The table below lists the density and volume per atom of 8 crystals of space group P-4m2, calculated with PBE in VASP. The column with the mean atomic mass is derived from the formula, not from the calculated results.

```
crystal	mean atomic mass (u)	density (g/cm³)	volume per atom (Å³)
Ta2Ga3Ag3	111.83	10.9	17.103
Mn2Ni3Au3	109.61	12.8	14.268
La2FeRuSi2	81.82	6.5	20.879
KAgPbN2	76.44	5.5	23.152
La2FeCoSi2	74.79	6.2	19.984
CdSnN2	64.78	6.7	16.082
Cs3KLi2La2Cl12	57.75	3.1	31.423
Hf2TiNbO8	52.15	8.0	10.843
```

- Where a crystal has a larger volume per atom than another, its density is in most cases lower.
- Exceptions exist, such as Ta2Ga3Ag3 compared with CdSnN2. The volume per atom of Ta2Ga3Ag3 (17.103 Å³) is larger than that of CdSnN2 (16.082 Å³), but its density (10.9 g/cm³) is higher than 6.7 g/cm³.
- Ta2Ga3Ag3 is the denser of the two even though its volume per atom is larger. This is explained by its heavier atoms: the mean atomic mass is 111.83 u for Ta2Ga3Ag3 against 64.78 u for CdSnN2. Since density is mean atomic mass divided by volume per atom, the heavier atoms more than make up for the extra volume.
- Of all entries, Cs3KLi2La2Cl12 has the largest volume per atom, at 31.423 Å³, while Hf2TiNbO8 has the smallest volume per atom, at 10.843 Å³.
- The 3 crystals that contain lanthanum have a mean volume per atom of 24.095 Å³. For the remaining crystals it is 16.290 Å³.

Calculations of this type do not establish that the crystals can be made, and a number of them exist only on paper.